This table holds calculated values for 8 crystals that contain arsenic. It gives their minimum direct gaps. LDA in CP2K 2026.2 was used. The crystal structures were relaxed beforehand with a different method, PBEsol. The column for mean atomic mass follows directly from each formula.

```
crystal,structure,minimum direct gap (eV),mean atomic mass (u)
Ga3AlAs4,R3m,0.52,66.98
Al2GaBSb2As2,Cm,0.16,65.98
Al3Ga2As3P2,R3m,1.09,50.71
CuAsS2,R3m,0.90,50.65
Al5InAs3P3,Cm,1.65,47.28
Al2Ga3AsP4,Cm,1.74,46.20
AlAsO4,P3_121,3.95,27.65
B3AsN2,I-4m2,0.98,22.56
```

The minimum direct gap ranges from 0.16 eV for Al2GaBSb2As2 to 3.95 eV for AlAsO4. Crystals with a larger minimum direct gap mostly have a lower mean atomic mass. Al5InAs3P3 is an exception. Its minimum direct gap is larger than that of B3AsN2 (1.65 eV against 0.98 eV). But its mean atomic mass is higher: 47.28 u against 22.56 u. The 4 crystals that contain gallium have a mean minimum direct gap of 0.88 eV. The others have a mean of 1.87 eV.